For 13 crystals that contain germanium, the density, minimum direct gap and volume per atom were calculated with r2SCAN+D3(BJ), using the unnamed plane-wave code, and are listed in the table. Mean atomic masses are derived from the formulas and are not outputs of the calculations.

```
crystal,density (g/cm³),minimum direct gap (eV),volume per atom (Å³),mean atomic mass (u)
Li4MgZnSiGeO8 (Pm),3.5,4.67,10.225,21.6
Si2GeO6 (C222),2.9,5.50,14.399,25.0
Ge3N4 (P6_3/m),5.3,2.75,12.241,39.1
ZnGeO3 (R-3),6.3,3.44,9.770,37.2
LiGeBO4 (I-4),3.7,5.88,9.852,22.1
ZrHf2GeO8 (R3m),8.7,2.83,10.332,54.1
Zn2SiGeSb4 (I-4),5.4,0.60,27.486,89.8
MgGeO3 (R-3),5.0,5.09,9.601,29.0
GeAsSe (Pnna),4.9,1.97,25.683,75.5
GeH9C3Cl (P2_1/m),1.7,6.01,11.009,10.9
Zn2SiGeAs4 (I-4),5.1,1.19,21.640,66.4
ZnGe2H6 (P2_1/c),3.0,3.18,13.240,24.1
GeBiTe3 (P-31m),6.5,0.58,34.137,132.9
```

In most cases, a crystal whose mean atomic mass is higher also has a higher density. One exception is GeAsSe. Its mean atomic mass of 75.5 u is higher than the 37.2 u of ZnGeO3, but its density, 4.9 g/cm³, is lower than that of ZnGeO3, 6.3 g/cm³.

The lower density of GeAsSe comes from the room its atoms occupy: 25.683 Å³ per atom, against 9.770 Å³ for ZnGeO3. This outweighs their greater mass, because density is mean atomic mass over volume per atom. Of all entries, GeH9C3Cl shows the lowest density, 1.7 g/cm³, while ZrHf2GeO8 shows the highest, 8.7 g/cm³.